# Results for point defects in crystals that contain selenium: change in volume per atom, distance to the site's neighbours and gap between filled and empty levels

For 7 point defects in crystals that contain selenium, the change in volume per atom, distance to the site's neighbours and gap between filled and empty levels were calculated with r2SCANh in the unnamed plane-wave code. The results follow.

```
crystal      crystal structure                      defect  change in volume (%)  mean distance to neighbours (Å)  gap between filled and empty levels (eV)
Bi2SeO2                 I4/mmm                      25% Ga                  -1.7                            1.895                                      1.51
ZnCuAgSnSe4                I-4  Ge-doped, cell of 32 atoms                  -1.4                            2.405                                      0.82
InCuSe2                  I-42d  Sc-doped, cell of 32 atoms                  -0.1                            2.581                                      0.96
In3AgP2Se2               P-4m2  Tl-doped, cell of 32 atoms                   0.4                            2.598                                      0.89
Mg3Pb4Se4S3                R3m  Sb-doped, cell of 42 atoms                   0.8                            2.980                                      0.00
ZnCu2SiSe4              Pmn2_1                    12.5% Cd                   0.8                            2.632                                      1.63
Cu2ZnSnSe4                 I-4  Te-doped, cell of 32 atoms                   1.1                            2.725                                      0.73
```

The distance to the site's neighbours and the change in volume per atom broadly increase together across the table. An exception is Sb-doped Mg3Pb4Se4S3. With a larger distance to the site's neighbours than Te-doped Cu2ZnSnSe4 (2.980 Å and 2.725 Å), it has the smaller change in volume per atom (0.8 % and 1.1 %). Of all entries, Te-doped Cu2ZnSnSe4 has the largest change in volume per atom, at 1.1 %. Bi2SeO2 with 25% Ga has the smallest, at -1.7 %.